The table below gives the maximum gap near the Fermi level, distance to the site's neighbours and change in volume per atom for 7 point defects in crystals that contain zinc, all of them calculated with r2SCANh in the unnamed plane-wave code.

```
crystal      crystal structure                      defect  max. gap near the Fermi level (eV)  mean distance to neighbours (Å)  change in volume (%)
Cu2ZnSnSe4                 I-4  Te-doped, cell of 32 atoms                                0.73                           2.7251                  1.07
ZnCu2SiSe4              Pmn2_1                      25% Cd                                1.59                           2.6361                  1.50
ZnCuAgSnSe4                I-4  Hf-doped, cell of 32 atoms                                1.06                           2.5282                 -0.16
ZnIn2SnAs4               I-42m   P-doped, cell of 32 atoms                                0.72                           2.5207                 -0.66
ZnS                     P6_3mc   W-doped, cell of 48 atoms                                1.93                           2.3425                  0.34
ZnAg2SiO4                   Pc  Hg-doped, cell of 32 atoms                                1.57                           2.2161                  2.35
Zn2PN3                  Cmc2_1                      25% Sb                                3.04                           1.9542                  5.76
```

The calculated maximum gap near the Fermi level is smallest for P-doped ZnIn2SnAs4, with 0.72 eV, and largest for Zn2PN3 with 25% Sb, with 3.04 eV. On the whole, the maximum gap near the Fermi level rises with the change in volume per atom: where the change in volume per atom is larger, the maximum gap near the Fermi level is mostly larger too.

An exception is Hg-doped ZnAg2SiO4: its change in volume per atom of 2.35 % is larger than that of W-doped ZnS (0.34 %), but its maximum gap near the Fermi level is smaller, 1.57 eV compared with 1.93 eV. Splitting the table, the 3 crystals that contain tin average 0.84 eV in maximum gap near the Fermi level, while the others average 2.03 eV.